Sheets that contain bismuth and their calculated mean nearest-neighbour distance, layer spacing and energy above the bulk

Each row is one of 11 sheets that contain bismuth, and the columns give the mean nearest-neighbour distance, layer spacing and energy above the bulk. The numbers are calculated, using PET-OMat-S+D3(BJ) as implemented in UPET.

| crystal | form | mean nearest-neighbour distance (Å) | layer spacing (Å) | energy above the bulk (J/m²) |
|---|---|---|---|---|
| VBiC2 | 2 layers | 2.0175 | 6.573 | 0.70 |
| NbBiC2 | 2 layers | 2.1312 | 6.870 | 0.61 |
| CaBiS2F | 2 layers | 2.5112 | 13.749 | 0.67 |
| LaBiS2O | 2 layers | 2.5149 | 13.864 | 0.65 |
| Bi2Sb4Te3Se6 | 2 layers | 2.8779 | 9.558 | 0.38 |
| Bi2TeSeS | 2 layers | 2.9398 | 9.693 | 0.36 |
| Bi3SbTe5Se | 2 layers | 3.0076 | 10.087 | 0.40 |
| BiSbTe3 | 2 layers | 3.0534 | 10.164 | 0.40 |
| Bi5SbTe8Se | 2 layers | 3.0565 | 10.095 | 0.41 |
| Bi3SbTe6 | 2 layers | 3.0593 | 10.163 | 0.41 |
| BiTeI | 3 layers | 3.1122 | 6.873 | 0.29 |

Of all the crystals here, VBiC2 has the highest energy above the bulk, at 0.70 J/m², and BiTeI has the lowest, at 0.29 J/m². In general, a higher energy above the bulk comes with a smaller mean nearest-neighbour distance in this table, with some exceptions. Not every pair fits. For Bi3SbTe6 the energy above the bulk is 0.41 J/m² and for Bi2TeSeS it is 0.36 J/m², so Bi3SbTe6 is ahead there. Its mean nearest-neighbour distance, however, is larger: 3.0593 Å for Bi3SbTe6, 2.9398 Å for Bi2TeSeS. A quick split helps here: the 7 crystals that contain tellurium come to 0.38 J/m² in mean energy above the bulk, the others to 0.66 J/m².